Calculated density of states near the Fermi level and Fermi velocity for a set of crystals that contain platinum

Gathered in the table are 11 crystals that contain platinum, together with their density of states near the Fermi level and Fermi velocity as calculated with SIESTA using WC. Before these calculations, all structures were relaxed using PBEsol. Only the mean atomic mass is independent of the calculations, being determined by the formula alone.

| crystal | DOS within 0.2 eV of the Fermi level (states/eV per atom) | mean atomic mass (u) | mean Fermi velocity (×10⁵ m/s) |
|---|---|---|---|
| CoNi2Pt (Pmmm) | 1.188 | 92.8 | 2.7 |
| PdPt3 (R-3m) | 1.801 | 172.9 | 3.7 |
| PtB (NiAs type) | 0.468 | 102.9 | 5.6 |
| NiPt2 (CdI2 type) | 1.557 | 149.6 | 3.4 |
| PtRu2W (Heusler) | 1.036 | 145.3 | 3.8 |
| Li2Pt (P6/mmm) | 0.229 | 69.7 | 8.2 |
| Fe2NiPt (Pmmm) | 0.603 | 91.4 | 4.3 |
| CoNiPt2 (I-4m2) | 1.179 | 126.9 | 2.9 |
| Mn2PdPt (F-43m) | 0.988 | 102.8 | 3.2 |
| NiPtSi2 (P4mm) | 0.249 | 77.5 | 5.8 |
| CoCuPt2 (I-4m2) | 1.024 | 128.2 | 2.7 |

The highest density of states near the Fermi level in the set belongs to PdPt3 (1.801 states/eV per atom), and the lowest to Li2Pt (0.229 states/eV per atom). Taken together, the entries show the mean atomic mass growing with the density of states near the Fermi level in most cases, so that a higher density of states near the Fermi level mostly goes with a higher mean atomic mass. One pair that goes against it is CoNi2Pt and CoCuPt2. Although CoNi2Pt has the higher density of states near the Fermi level, 1.188 states/eV per atom compared with 1.024 states/eV per atom, its mean atomic mass of 92.8 u is lower than the 128.2 u of CoCuPt2.